**Computed mean nearest-neighbour distance and effective electron mass of crystals that contain oxygen**

Calculations with r2SCAN in the unnamed plane-wave code give the mean nearest-neighbour distance and effective electron mass of 9 crystals that contain oxygen. The table collects the results.

```
crystal,structure,mean nearest-neighbour distance (Å),electron mass (mₑ)
SnSiO4,F-43m,1.657,0.51
LuYSi2O7,C2,1.735,0.52
GaI3O9,P6_3,1.827,0.83
MgZn2WO6,I4/m,1.955,0.34
CaZrAl2O6,P4/mmm,1.967,0.64
Li2WSnO6,P4/m,2.001,0.44
LiLaZrTiO6,P2/m,2.086,0.77
SrLaAgTeO6,F-43m,2.147,0.42
BaSr2Zr2SnO9,Cmmm,2.227,0.88
```

- Of all entries, BaSr2Zr2SnO9 has the largest effective electron mass (0.88 mₑ). At the other end stands MgZn2WO6, with 0.34 mₑ.
- For these crystals, the effective electron mass and the mean nearest-neighbour distance appear to be unrelated.
- We may divide the table into two groups. The 3 crystals that contain zirconium have a mean effective electron mass of 0.76 mₑ. The others have one of 0.51 mₑ.

A caution is in order. Calculations like these do not establish that each crystal can be made, and some exist only on paper.